Reading a table of point defects in crystals that contain magnesium: maximum atomic spin moment, distance to the site's neighbours and maximum gap near the Fermi level

We begin with a table of 14 point defects in crystals that contain magnesium, giving the maximum atomic spin moment, distance to the site's neighbours and maximum gap near the Fermi level of each as calculated with PBE in the program VASP.

| crystal | crystal structure | defect | max. spin moment of an atom (μB) | mean distance to neighbours (Å) | max. gap near the Fermi level (eV) |
|---|---|---|---|---|---|
| MgZnF4 | Cmmm | Li-doped, cell of 24 atoms | 0.1 | 2.067 | 5.46 |
| MgHfN2 | I-42d | Ga-doped, cell of 32 atoms | 0.1 | 2.002 | 2.57 |
| MgZnO2 | P3m1 | 11.1% Ag | 0.3 | 2.234 | 1.19 |
| MgSn2O3 | P2_1/m | Ga-doped, cell of 24 atoms | 0.3 | 2.066 | 0.23 |
| MgZn2O3 | Cm | Ni-doped, cell of 36 atoms | 1.6 | 1.998 | 0.57 |
| CaMgF4 | I4_1md | Cu-doped, cell of 24 atoms | 0.7 | 2.119 | 3.84 |
| Mg2CdO3 | I-4m2 | 10% Cu | 0.6 | 2.017 | 0.29 |
| MgMnTe2 | P-4m2 | Bi-doped, cell of 32 atoms | 4.2 | 3.081 | 0.52 |
| MgTe | wurtzite | Cu-doped, cell of 36 atoms | 0.2 | 2.642 | 2.07 |
| MgIn4CdS8 | F-43m | 12.5% Zn | 0.1 | 2.557 | 1.29 |
| MgZn3O4 | Amm2 | Mn-doped, cell of 32 atoms | 4.3 | 2.050 | 0.57 |
| MgZnSeS | P3m1 | 8.33% Fe | 3.3 | 2.426 | 0.52 |
| MgO | R-3m | N-doped, −2.4% biaxial strain in the (111) plane, cell of 32 atoms | 0.4 | 2.117 | 3.99 |
| MgF2 | P4_2/mnm | S-doped, +1.5% biaxial strain in the (001) plane, cell of 24 atoms | 0.5 | 2.331 | 3.47 |

Of all the crystals listed, Bi-doped MgMnTe2 has the largest distance to the site's neighbours (3.081 Å) and Ni-doped MgZn2O3 the smallest (1.998 Å). Setting the maximum gap near the Fermi level against the distance to the site's neighbours, we find no consistent pattern in these crystals. Taking the 6 crystals that contain oxygen on their own, we find a mean distance to the site's neighbours of 2.080 Å. For the remainder the mean is 2.403 Å.